**Calculated minimum direct gaps of crystals of three elements**

This table gives the minimum direct gaps of 9 crystals of three elements as calculated with PBEsol+D3 in SIESTA. The geometries come from a prior relaxation with PBEsol, a method other than the one used for the properties. No calculation enters the mean atomic mass, which follows from the composition given by each formula.

| crystal | minimum direct gap (eV) | mean atomic mass (u) |
|---|---|---|
| MgSiN2 (Pna2_1) | 4.6 | 20 |
| CaCdF4 (C2/m) | 4.5 | 38 |
| Cd5Te3Se2 (I-4m2) | 0.6 | 110 |
| Cd2As2O7 (C2/m) | 1.9 | 44 |
| AgBiS2 (R-3m) | 1.1 | 95 |
| Li2GeO3 (Cmc2_1) | 3.8 | 22 |
| AlInO3 (R3) | 2.7 | 38 |
| Ga2CdSe4 (I-4) | 1.5 | 81 |
| Al2InN3 (P3m1) | 0.7 | 35 |

As a rule, where the minimum direct gap is larger, the mean atomic mass is lower. The minimum direct gap of Cd2As2O7 is larger than that of Al2InN3, 1.9 eV compared with 0.7 eV, and still its mean atomic mass is higher: 44 u for Cd2As2O7, 35 u for Al2InN3. The minimum direct gap spans from 0.6 eV for Cd5Te3Se2 to 4.6 eV for MgSiN2.